Calculated mean nearest-neighbour distance, formation energy and isotopically pure lattice thermal conductivity at 300 K across crystals of space group P-3m1

Using PET-MAD-S 1.6 in UPET 0.3.1, we calculated the mean nearest-neighbour distance, formation energy and isotopically pure lattice thermal conductivity at 300 K of 8 crystals of space group P-3m1, and the results are listed below. For mean atomic mass, the formula is all that is needed, so this column is not a calculated property.

| crystal | mean atomic mass (u) | mean nearest-neighbour distance (Å) | formation energy (eV/atom) | lattice thermal conductivity at 300 K, single isotopes (W/(m K)) |
|---|---|---|---|---|
| MgBe2N2 | 14.07 | 1.850 | -1.2297 | 39 |
| Sc2AlN3 | 26.49 | 2.154 | -1.9272 | 23 |
| CaZn2N2 | 39.77 | 2.169 | -0.5772 | 10 |
| CaBe2As2 | 41.59 | 2.442 | -0.7597 | 24 |
| CaCd2P2 | 65.37 | 2.694 | -0.7251 | 4 |
| CaMg2Sb2 | 66.44 | 2.931 | -0.8958 | 5 |
| BaMg2Sb2 | 85.89 | 3.026 | -0.9817 | 6 |
| SrMg2Bi2 | 110.84 | 3.052 | -0.7701 | 4 |

There is a general tendency for the mean atomic mass to be lower in crystals whose isotopically pure lattice thermal conductivity at 300 K is higher. Exceptions exist. For BaMg2Sb2, the isotopically pure lattice thermal conductivity at 300 K is 6 W/(m K) and the mean atomic mass 85.89 u, for CaCd2P2 they are 4 W/(m K) and 65.37 u, so the isotopically pure lattice thermal conductivity at 300 K of BaMg2Sb2 is higher while its mean atomic mass is higher.